### Results for crystals that contain nickel: minimum direct gaps

Using VASP with mBJ, I calculated the minimum direct gaps of 7 crystals that contain nickel, and these are the values. The crystal structures had been relaxed with r2SCAN before these calculations. The mean atomic mass is not a calculated result but follows from the formula.

```
crystal     structure  mean atomic mass (u)  minimum direct gap (eV)
NiCO3            R-3c                    24                    5.286
Na2NiO2          Immm                    27                    2.941
K2NiF6          Fm-3m                    28                    4.124
TiNiO3            R3c                    31                    2.875
ZrNiO3            R3c                    40                    4.308
La4NiO8          Cmmm                    57                    1.694
ScNiBi   half-Heusler                   104                    0.996
```

In general, where the mean atomic mass is higher, the minimum direct gap tends to be smaller. This does not hold for ZrNiO3 and Na2NiO2. With 40 u against 27 u, ZrNiO3 has the higher mean atomic mass, yet its minimum direct gap is larger: 4.308 eV against 2.941 eV.